The table below lists the maximum atomic spin moments of 11 crystals of space group Cmc2_1, calculated with r2SCAN in VASP. The geometries come from an earlier relaxation with PBE+U. As a quantity determined by the formula, the mean atomic mass is not among the calculated results.

```json
[
  {"crystal": "Lu3NiO6", "mean atomic mass (u)": 68.0, "max. spin moment of an atom (μB)": 1.9},
  {"crystal": "SrTa2Ni2O9", "mean atomic mass (u)": 50.8, "max. spin moment of an atom (μB)": 1.2},
  {"crystal": "Sr2LaNiO5", "mean atomic mass (u)": 50.3, "max. spin moment of an atom (μB)": 1.9},
  {"crystal": "VCd2SbO6", "mean atomic mass (u)": 49.4, "max. spin moment of an atom (μB)": 1.7},
  {"crystal": "CaTa2Fe2O9", "mean atomic mass (u)": 47.0, "max. spin moment of an atom (μB)": 4.0},
  {"crystal": "Mn3SiSn3O8", "mean atomic mass (u)": 45.1, "max. spin moment of an atom (μB)": 4.4},
  {"crystal": "ScVFe2O6", "mean atomic mass (u)": 30.4, "max. spin moment of an atom (μB)": 3.6},
  {"crystal": "VFeO3F", "mean atomic mass (u)": 29.0, "max. spin moment of an atom (μB)": 4.0},
  {"crystal": "Sc2CrO5", "mean atomic mass (u)": 27.7, "max. spin moment of an atom (μB)": 2.1},
  {"crystal": "Mn2SiO5", "mean atomic mass (u)": 27.2, "max. spin moment of an atom (μB)": 3.9},
  {"crystal": "TiAlFeO5", "mean atomic mass (u)": 26.3, "max. spin moment of an atom (μB)": 4.1}
]
```

Crystals with a larger maximum atomic spin moment generally have a lower mean atomic mass. Against this tendency, the mean atomic mass of Mn3SiSn3O8 is higher than that of Mn2SiO5, 45.1 u as opposed to 27.2 u, even though Mn3SiSn3O8 has the larger maximum atomic spin moment of the two (4.4 μB as opposed to 3.9 μB). Among these crystals, Mn3SiSn3O8 shows the largest maximum atomic spin moment (4.4 μB), while SrTa2Ni2O9 shows the smallest (1.2 μB).